# Crystals that contain calcium: shear modulus, density, transverse speed of sound and minimum optical phonon frequency

Here we compare shear modulus, density, transverse speed of sound and minimum optical phonon frequency for 12 crystals that contain calcium. The values come from calculations with MACE-MPA-0, run in MACE.

| crystal | structure | shear modulus (GPa) | density (g/cm³) | transverse speed of sound (km/s) | min. optical phonon at Γ (cm⁻¹) |
|---|---|---|---|---|---|
| Ca2ZnO3 | P-3m1 | 39.81 | 4.223 | 3.07 | 87.2 |
| Ca2ScRuO6 | C2/m | 62.70 | 4.340 | 3.80 | 88.5 |
| Ca2ZnCl2O2 | I4/mmm | 29.00 | 3.532 | 2.87 | 76.9 |
| Ba3CaRu2S9 | P-3m1 | 14.22 | 4.284 | 1.82 | -129.3 |
| SrCaZr2O6 | Pmm2 | 45.16 | 4.527 | 3.16 | 80.8 |
| Ca2MgAs2H4O10 | P-1 | 38.73 | 3.330 | 3.41 | 88.9 |
| Ca2LaIrO6 | R-3 | 46.45 | 5.863 | 2.81 | 120.3 |
| CaGa5 | F-43m | 7.48 | 5.291 | 1.19 | 57.5 |
| CaLaBi2O6 | Fm-3m | 34.12 | 6.809 | 2.24 | -292.1 |
| CaRu2PbO6 | Imm2 | 44.73 | 7.337 | 2.47 | 63.2 |
| Sr2CaSe3 | P-3m1 | 29.39 | 4.217 | 2.64 | 74.0 |
| Ba3CaN2O | P4/mmm | 22.31 | 4.734 | 2.17 | -34.4 |

Look at transverse speed of sound and minimum optical phonon frequency side by side. A higher transverse speed of sound usually comes with a higher minimum optical phonon frequency. One exception is SrCaZr2O6 compared with Ca2LaIrO6. The transverse speed of sound of SrCaZr2O6 is higher (3.16 km/s against 2.81 km/s). Its minimum optical phonon frequency, 80.8 cm⁻¹, is still lower than the 120.3 cm⁻¹ of Ca2LaIrO6.

The same happens with CaLaBi2O6 and CaGa5. Here CaLaBi2O6 has a higher transverse speed of sound (2.24 km/s, compared with 1.19 km/s for CaGa5). Its minimum optical phonon frequency, however, is lower. The values are -292.1 cm⁻¹ for CaLaBi2O6 and 57.5 cm⁻¹ for CaGa5. Of all the crystals here, Ca2LaIrO6 has the highest minimum optical phonon frequency. Its value is 120.3 cm⁻¹. The lowest minimum optical phonon frequency is that of CaLaBi2O6, -292.1 cm⁻¹. Look at the signs in this table. A negative frequency here stands for an imaginary one. Imaginary frequencies mean the structure is not stable in this form.